Screening of crystals of three elements by degree of spin polarisation near the Fermi level, density of states near the Fermi level and net spin moment per atom

Using Quantum ESPRESSO with PBEsol, we computed the degree of spin polarisation near the Fermi level, density of states near the Fermi level and net spin moment per atom for a set of 17 crystals of three elements, listed in the table that follows. Mean atomic masses are included for reference. They come from the formulas, not from the calculations.

```json
[
  {"crystal": "Fe2CoNi", "structure": "Cmcm", "degree of spin polarisation (%)": 64.67, "DOS within 0.2 eV of the Fermi level (states/eV per atom)": 0.85, "net moment per atom (μB)": 1.9, "mean atomic mass (u)": 57},
  {"crystal": "Mn2AsP", "structure": "Pmc2_1", "degree of spin polarisation (%)": 52.88, "DOS within 0.2 eV of the Fermi level (states/eV per atom)": 0.52, "net moment per atom (μB)": 0.7, "mean atomic mass (u)": 54},
  {"crystal": "MnCoPt6", "structure": "P4/mmm", "degree of spin polarisation (%)": 26.69, "DOS within 0.2 eV of the Fermi level (states/eV per atom)": 1.21, "net moment per atom (μB)": 0.9, "mean atomic mass (u)": 161},
  {"crystal": "Co6NiRh", "structure": "Pm", "degree of spin polarisation (%)": 62.22, "DOS within 0.2 eV of the Fermi level (states/eV per atom)": 1.12, "net moment per atom (μB)": 1.4, "mean atomic mass (u)": 64},
  {"crystal": "KFe2As2", "structure": "I4/mmm", "degree of spin polarisation (%)": 65.70, "DOS within 0.2 eV of the Fermi level (states/eV per atom)": 0.83, "net moment per atom (μB)": 0.3, "mean atomic mass (u)": 60},
  {"crystal": "MnCrF4", "structure": "Cmmm", "degree of spin polarisation (%)": 100.00, "DOS within 0.2 eV of the Fermi level (states/eV per atom)": 0.35, "net moment per atom (μB)": 0.2, "mean atomic mass (u)": 30},
  {"crystal": "Co4Ni3Cu", "structure": "P-4m2", "degree of spin polarisation (%)": 71.80, "DOS within 0.2 eV of the Fermi level (states/eV per atom)": 1.11, "net moment per atom (μB)": 1.0, "mean atomic mass (u)": 59},
  {"crystal": "Al3CoRh4", "structure": "P3m1", "degree of spin polarisation (%)": 13.33, "DOS within 0.2 eV of the Fermi level (states/eV per atom)": 0.67, "net moment per atom (μB)": 0.1, "mean atomic mass (u)": 69},
  {"crystal": "NbCrO4", "structure": "Cmmm", "degree of spin polarisation (%)": 85.14, "DOS within 0.2 eV of the Fermi level (states/eV per atom)": 0.20, "net moment per atom (μB)": 0.5, "mean atomic mass (u)": 35},
  {"crystal": "BaMn2Sb2", "structure": "I4/mmm", "degree of spin polarisation (%)": 40.00, "DOS within 0.2 eV of the Fermi level (states/eV per atom)": 0.86, "net moment per atom (μB)": 1.4, "mean atomic mass (u)": 98},
  {"crystal": "CoNiPt2", "structure": "R3m", "degree of spin polarisation (%)": 57.23, "DOS within 0.2 eV of the Fermi level (states/eV per atom)": 1.12, "net moment per atom (μB)": 0.8, "mean atomic mass (u)": 127},
  {"crystal": "CoCuPt2", "structure": "I-4m2", "degree of spin polarisation (%)": 53.19, "DOS within 0.2 eV of the Fermi level (states/eV per atom)": 1.00, "net moment per atom (μB)": 0.6, "mean atomic mass (u)": 128},
  {"crystal": "Co3Cu2Pd", "structure": "P3m1", "degree of spin polarisation (%)": 57.00, "DOS within 0.2 eV of the Fermi level (states/eV per atom)": 0.78, "net moment per atom (μB)": 0.9, "mean atomic mass (u)": 68},
  {"crystal": "NaFe2Sb2", "structure": "I4/mmm", "degree of spin polarisation (%)": 10.42, "DOS within 0.2 eV of the Fermi level (states/eV per atom)": 0.50, "net moment per atom (μB)": 0.8, "mean atomic mass (u)": 76},
  {"crystal": "BaFeO3", "structure": "P6_3/mmc", "degree of spin polarisation (%)": 99.99, "DOS within 0.2 eV of the Fermi level (states/eV per atom)": 0.31, "net moment per atom (μB)": 0.4, "mean atomic mass (u)": 48},
  {"crystal": "GaFe2Au", "structure": "P4/mmm", "degree of spin polarisation (%)": 52.67, "DOS within 0.2 eV of the Fermi level (states/eV per atom)": 0.75, "net moment per atom (μB)": 1.2, "mean atomic mass (u)": 95},
  {"crystal": "NbMnO4", "structure": "I-4m2", "degree of spin polarisation (%)": 74.62, "DOS within 0.2 eV of the Fermi level (states/eV per atom)": 0.23, "net moment per atom (μB)": 0.6, "mean atomic mass (u)": 35}
]
```

Among these crystals, MnCoPt6 has the highest density of states near the Fermi level, at 1.21 states/eV per atom, while NbCrO4 has the lowest density of states near the Fermi level, at 0.20 states/eV per atom. Sorting the table by mean atomic mass shows that the density of states near the Fermi level mostly increases along with it, in the sense that a higher mean atomic mass tends to go with a higher density of states near the Fermi level. An exception to this trend shows up with NaFe2Sb2 and Fe2CoNi. Although NaFe2Sb2 has the higher mean atomic mass of the two (76 u against 57 u), its density of states near the Fermi level is lower, at 0.50 states/eV per atom against 0.85 states/eV per atom.